The table lists the elastic constant C44, shear modulus, elastic constant C11 and density of 9 crystals of space group I4/mmm that contain oxygen. We calculate all values with SevenNet-l3i5 in SevenNet.

<table>
<tr><th>crystal</th><th>C44 (GPa)</th><th>shear modulus (GPa)</th><th>C11 (GPa)</th><th>density (g/cm³)</th></tr>
<tr><td>Mg4CdO5</td><td>84.1</td><td>79.18</td><td>269.44</td><td>4.51</td></tr>
<tr><td>Y2AuO4</td><td>4.4</td><td>34.84</td><td>330.05</td><td>7.43</td></tr>
<tr><td>Eu3In2O5F2</td><td>27.8</td><td>33.71</td><td>151.65</td><td>6.99</td></tr>
<tr><td>Ca5Se4O</td><td>24.4</td><td>28.91</td><td>85.58</td><td>3.62</td></tr>
<tr><td>Mg3In2O5F2</td><td>9.4</td><td>24.29</td><td>178.40</td><td>4.30</td></tr>
<tr><td>Mg4Sb2O</td><td>18.2</td><td>22.23</td><td>100.97</td><td>4.35</td></tr>
<tr><td>Ca5Te4O</td><td>14.1</td><td>18.49</td><td>60.56</td><td>4.05</td></tr>
<tr><td>Sr4Sb2O</td><td>15.9</td><td>18.42</td><td>65.35</td><td>4.65</td></tr>
<tr><td>K2Na2I2O</td><td>5.3</td><td>7.07</td><td>27.75</td><td>2.89</td></tr>
</table>

The density ranges from 2.89 g/cm³ for K2Na2I2O up to 7.43 g/cm³ for Y2AuO4. Most crystals follow one pattern here: the higher the elastic constant C11, the higher the density. Mg3In2O5F2 does not follow this trend. Its elastic constant C11 is higher than that of Sr4Sb2O (178.40 GPa against 65.35 GPa), but its density is lower (4.30 g/cm³ against 4.65 g/cm³).